## Calculated minimum direct gap and ionisation energy for sheets that contain selenium

I ran PBE calculations in VASP 6.6.1 for 8 sheets that contain selenium and collected their minimum direct gap and ionisation energy in the table below. The geometries come from an earlier relaxation with PBE+D3(BJ).

```
crystal,form,minimum direct gap (eV),ionisation energy (eV)
Ga3Se2S,2 layers,1.7,5.598
PtSnSe4,single layer,1.4,5.891
Sn3Se2S4,2 layers,0.9,6.090
TiSe2,"turned 180°, Se over Se",0.7,5.946
Bi2Se3,2 layers,0.5,5.574
TiPtSnSe6,3 layers,0.5,5.372
BiSbTe2Se,2 layers,0.5,4.889
ZrHfSe4,single layer,0.4,5.484
```

I get the highest ionisation energy for Sn3Se2S4, at 6.090 eV, and the lowest ionisation energy for BiSbTe2Se, at 4.889 eV. On the whole, the minimum direct gap is larger where the ionisation energy is higher. I note Sn3Se2S4 against Ga3Se2S as an exception: the ionisation energy is 6.090 eV vs. 5.598 eV, so the ionisation energy of Sn3Se2S4 is higher, while its minimum direct gap, 0.9 eV, is smaller than the 1.7 eV I get for Ga3Se2S. I see the same break in the pattern for ZrHfSe4 compared with BiSbTe2Se. ZrHfSe4 has a higher ionisation energy, 5.484 eV to 4.889 eV, while its minimum direct gap (0.4 eV) is smaller than that of BiSbTe2Se (0.5 eV).